## Work function and surface energy of films with (001) faces

The table lists 13 films with (001) faces with their work function and surface energy. All values were calculated with PBEsol in CP2K.

```
crystal        crystal structure    film  work function (eV)  surface energy (J/m²)
PdSeS(001)                P2_1/c  11.6 Å                4.78                    0.6
IrWO4(001)                P2_1/c   5.2 Å                6.12                    0.8
RhAs2(001)                P2_1/c   8.4 Å                4.94                    1.2
In(001)                   I4/mmm  14.0 Å                4.01                    0.5
NiP(001)                    Pbca   8.9 Å                4.86                    1.3
CoNiAs2(001)                Pnnm   7.2 Å                4.86                    1.4
ZrTi4N5(001)                Immm  22.7 Å                3.06                    2.9
TaNb2CN2(001)               Immm   9.4 Å                3.49                    2.0
NiB(001)                    Cmcm   7.4 Å                5.22                    2.9
Ni3Sn4(001)                 C2/m  15.0 Å                4.40                    1.0
Nb(001)                      bcc  14.7 Å                3.71                    2.7
ZrSi2(001)                  Cmcm   7.3 Å                4.50                    1.8
RuSi(001)                  P2_13   9.4 Å                4.91                    2.5
```

There is no clear link between surface energy and work function in this table. The largest work function belongs to IrWO4(001), with 6.12 eV. The smallest work function belongs to ZrTi4N5(001), with 3.06 eV.